Below are work function, mean nearest-neighbour distance and surface energy of 10 films that contain zinc, calculated with PBE using GPAW.

```json
[
  {"crystal": "Ti2ZnSi(110)", "crystal structure": "Pmmm", "film": "9.0 Å", "work function (eV)": 4.5, "mean nearest-neighbour distance (Å)": 2.651, "surface energy (J/m²)": 1.578},
  {"crystal": "ZnCu2(100)", "crystal structure": "C2/m", "film": "15.7 Å", "work function (eV)": 4.2, "mean nearest-neighbour distance (Å)": 2.556, "surface energy (J/m²)": 1.318},
  {"crystal": "ZnRhIrGe(110)", "crystal structure": "F-43m", "film": "8.6 Å", "work function (eV)": 5.0, "mean nearest-neighbour distance (Å)": 2.561, "surface energy (J/m²)": 1.124},
  {"crystal": "ZnCu(110)", "crystal structure": "CsCl type", "film": "6.3 Å", "work function (eV)": 4.6, "mean nearest-neighbour distance (Å)": 2.550, "surface energy (J/m²)": 1.080},
  {"crystal": "ZnSnN2(11-20)", "crystal structure": "P-6m2", "film": "3.7 Å", "work function (eV)": 4.5, "mean nearest-neighbour distance (Å)": 2.036, "surface energy (J/m²)": 0.890},
  {"crystal": "LiZn3(0001)", "crystal structure": "P6_3/mmc", "film": "4.4 Å", "work function (eV)": 3.8, "mean nearest-neighbour distance (Å)": 2.690, "surface energy (J/m²)": 0.715},
  {"crystal": "Ca2ZnPt(010)", "crystal structure": "Amm2", "film": "8.5 Å", "work function (eV)": 3.0, "mean nearest-neighbour distance (Å)": 2.735, "surface energy (J/m²)": 0.692},
  {"crystal": "Li3ZnSn(11-20)", "crystal structure": "R3m", "film": "6.8 Å", "work function (eV)": 3.9, "mean nearest-neighbour distance (Å)": 2.721, "surface energy (J/m²)": 0.639},
  {"crystal": "ZnSnAsP(11-20)", "crystal structure": "R3m", "film": "6.2 Å", "work function (eV)": 5.1, "mean nearest-neighbour distance (Å)": 2.465, "surface energy (J/m²)": 0.564},
  {"crystal": "KZn2Ga2(100)", "crystal structure": "P4/nmm", "film": "8.9 Å", "work function (eV)": 3.4, "mean nearest-neighbour distance (Å)": 2.783, "surface energy (J/m²)": 0.476}
]
```

At the top of the range in work function stands ZnSnAsP(11-20) with 5.1 eV. At the bottom stands Ca2ZnPt(010) with 3.0 eV. As a rule, the entries with a larger mean nearest-neighbour distance are those with a smaller work function. Compare ZnRhIrGe(110) with ZnSnN2(11-20). ZnRhIrGe(110) has the larger mean nearest-neighbour distance, 2.561 Å against 2.036 Å, and still its work function of 5.0 eV is larger than the 4.5 eV of ZnSnN2(11-20). Close in mean nearest-neighbour distance, at 2.735 Å and 2.721 Å, the crystals Ca2ZnPt(010) and Li3ZnSn(11-20) are far apart in work function, at 3.0 eV and 3.9 eV.